Collected here are the band gap and density of 10 crystals of two elements, as obtained from PBE+D4 calculations in the unnamed plane-wave code. The mean atomic mass in the table is not a result of the calculations but follows from the formula.

```
crystal,structure,band gap (eV),density (g/cm³),mean atomic mass (u)
SiO2,P4_2/mnm,5.31,4.209,20
Na2O,P6_3/mmc,1.62,2.558,21
Na2S,P6_3/mmc,1.76,2.142,26
Na2Se,P6_3/mmc,1.14,3.053,42
SrCl2,fluorite,5.36,3.112,53
Na2Te,P6_3/mmc,1.02,3.521,58
InP,wurtzite,0.69,4.737,73
GaSe,P6_3mc,0.82,5.115,74
Ag2O,CdI2 type,0.00,9.115,77
As2Se3,C2/m,0.53,5.611,77
```

Of all the entries, Ag2O reaches the highest density and Na2S the lowest density, at 9.115 g/cm³ and 2.142 g/cm³ respectively. On the whole, a higher mean atomic mass goes with a higher density in this table.

An exception to the tendency is found in Na2Se and SiO2, where the mean atomic mass is higher for Na2Se (42 u versus 20 u) while the density of Na2Se is lower (3.053 g/cm³ versus 4.209 g/cm³). In the comparison of Na2Se and SiO2, the heavier atoms belong to Na2Se, yet the lower density does too. Its atoms take up more room (22.652 Å³ against 7.901 Å³), and that accounts for the difference. The 4 crystals that contain sodium have a mean density of 2.818 g/cm³, the others one of 5.316 g/cm³.